Maximum atomic spin moment, work function and density of states near the Fermi level, computed for films that contain oxygen

SIESTA calculations with LDA supplied the maximum atomic spin moment, work function and density of states near the Fermi level of the 19 films that contain oxygen tabulated below. All structures were first relaxed with PBEsol.

| crystal | crystal structure | film | max. spin moment of an atom (μB) | work function (eV) | DOS within 0.2 eV of the Fermi level (states/eV per atom) |
|---|---|---|---|---|---|
| LiNiO2(100) | C2/m | 7.1 Å | 0.6 | 6.7 | 0.57 |
| VMnO4(100) | Cmmm | 12.6 Å | 2.5 | 6.6 | 0.52 |
| HfVO4(100) | Cmmm | 9.8 Å | 1.2 | 6.4 | 0.33 |
| CrO2(001) | P4_2/mnm | 7.2 Å | 2.5 | 6.2 | 0.22 |
| VO2(100) | P4_2/mnm | 11.3 Å | 1.2 | 5.9 | 0.55 |
| NbVO4(100) | P-42_1m | 7.0 Å | 1.2 | 5.5 | 0.53 |
| TiVO4(010) | Cmmm | 9.8 Å | 1.3 | 5.4 | 0.37 |
| ZnCoSO(11-20) | P3m1 | 3.4 Å | 2.2 | 5.0 | 0.99 |
| CoPtO2(11-20) | R-3m | 4.2 Å | 1.5 | 4.9 | 1.02 |
| Co3PdPt2O6(010) | C2/m | 8.4 Å | 1.4 | 4.7 | 0.62 |
| Li4VFeO4F2(100) | – | 9 Å, Fe at the surface | 2.8 | 4.5 | 0.35 |
| Li4VNiO4F2(100) | – | 9 Å, Ni at the surface | 1.0 | 4.1 | 0.37 |
| MnCo2O3(001) | – | 12 Å, Mn at the surface | 4.1 | 3.8 | 1.38 |
| SrNiO2(001) | Cmcm | 5.6 Å | 0.7 | 3.2 | 0.81 |
| MgCo2O3(001) | – | 12 Å, Mg at the surface | 2.5 | 3.2 | 1.22 |
| SrVPbO4(001) | – | 13 Å, Pb at the surface | 0.7 | 2.9 | 0.39 |
| Ba2CoAg2Se2O2(100) | I4/mmm | 4.0 Å | 2.3 | 2.7 | 0.54 |
| Sr2VO4(001) | – | 13 Å, Sr at the surface | 0.6 | 1.6 | 0.36 |
| BaSrVO4(001) | – | 13 Å, Ba at the surface | 0.7 | 0.8 | 0.32 |

Split by whether they contain strontium, the crystals give mean maximum atomic spin moments of 0.7 μB for the 4 that do and 1.9 μB for the others. The maximum atomic spin moment gives little guide to the density of states near the Fermi level here.